**Band gap and electron affinity of films with (11-20) faces from calculation**

The table lists 13 films with (11-20) faces with their band gap and electron affinity, calculated with PBE in CP2K.

| crystal | crystal structure | film | band gap (eV) | electron affinity (eV) |
|---|---|---|---|---|
| Li2NbBiO6(11-20) | R-3 | 7.9 Å | 0.882 | 6.3 |
| CdHgS2(11-20) | R3m | 10.5 Å | 0.977 | 4.8 |
| Al2Ga5In3N10(11-20) | – | 8 Å, Al at the surface | 1.033 | 4.6 |
| CdHgSeS(11-20) | – | 9 Å, S at the surface | 1.133 | 4.6 |
| MgZnO2(11-20) | R-3m | 4.6 Å | 0.173 | 4.2 |
| AlIn2As3(11-20) | P3m1 | 8.5 Å | 1.080 | 4.0 |
| MnZnSO(11-20) | P3m1 | 7.3 Å | 0.897 | 3.8 |
| AlBPN(11-20) | P3m1 | 6.3 Å | 1.946 | 3.4 |
| TiSiC2(11-20) | P3m1 | 8.1 Å | 1.009 | 3.3 |
| BN(11-20) | wurtzite | 6.4 Å | 3.635 | 2.9 |
| SiGe(11-20) | P-3m1 | 4.0 Å, H-capped | 2.727 | 2.8 |
| KYS2(11-20) | R-3m | 10.1 Å | 2.018 | 2.4 |
| Y2SO2(11-20) | P-3m1 | 5.7 Å | 2.040 | 2.2 |

A larger electron affinity tends to go with a smaller band gap in this table. CdHgSeS(11-20) and MnZnSO(11-20) go against this tendency: CdHgSeS(11-20) has the larger electron affinity (4.6 eV against 3.8 eV), yet its band gap, 1.133 eV, is larger than that of MnZnSO(11-20), 0.897 eV. The electron affinity ranges from 2.2 eV for Y2SO2(11-20) to 6.3 eV for Li2NbBiO6(11-20).